### Calculated mean nearest-neighbour distance and surface energy of films that contain mercury

Here we look at 14 films that contain mercury. Their mean nearest-neighbour distance and surface energy were calculated with Stillinger-Weber, using LAMMPS 22 Jul 2025, and are collected in the table.

```
crystal,crystal structure,film,mean nearest-neighbour distance (Å),surface energy (J/m²)
CdHg2Te3(010),Imm2,20.8 Å,2.798,0.42
HgTe(110),zinc blende,11.5 Å,2.797,0.42
ZnHg2Te3(010),Imm2,6.7 Å,2.698,0.44
Cd2Hg2Te3Se(11-20),R3m,11.6 Å,2.731,0.51
Hg3TeS2(11-20),P3m1,6.6 Å,2.581,0.53
Hg3SeS2(010),Cm,6.3 Å,2.553,0.60
CdHg2Se3(11-20),P3m1,8.7 Å,2.626,0.61
ZnHg2SeS2(11-20),P3m1,8.3 Å,2.468,0.69
Zn3CdHg2Se6(010),Cm,6.3 Å,2.498,0.70
CdHg2S3(11-20),P3m1,8.3 Å,2.531,0.75
Cd2HgSeS2(11-20),P3m1,8.5 Å,2.543,0.78
Cd3Hg2SeS4(11-20),R3m,8.5 Å,2.536,0.78
ZnCdHg2S4(010),Cm,10.3 Å,2.440,0.82
ZnCd2Hg2S5(010),Cm,8.1 Å,2.457,0.85
```

The 5 crystals that contain tellurium have a mean surface energy of 0.46 J/m². The others have a mean of 0.73 J/m². On the whole, the mean nearest-neighbour distance decreases as the surface energy increases.

A case that runs against it is Cd2HgSeS2(11-20), whose surface energy of 0.78 J/m² exceeds the 0.69 J/m² of ZnHg2SeS2(11-20), while its mean nearest-neighbour distance of 2.543 Å is larger than the value for ZnHg2SeS2(11-20), 2.468 Å. Likewise, Cd3Hg2SeS4(11-20) and Zn3CdHg2Se6(010) do not follow the tendency. For Cd3Hg2SeS4(11-20) we find a surface energy of 0.78 J/m² and a mean nearest-neighbour distance of 2.536 Å, for Zn3CdHg2Se6(010) a surface energy of 0.70 J/m² and a mean nearest-neighbour distance of 2.498 Å. So Cd3Hg2SeS4(11-20) has the higher surface energy, while its mean nearest-neighbour distance is larger.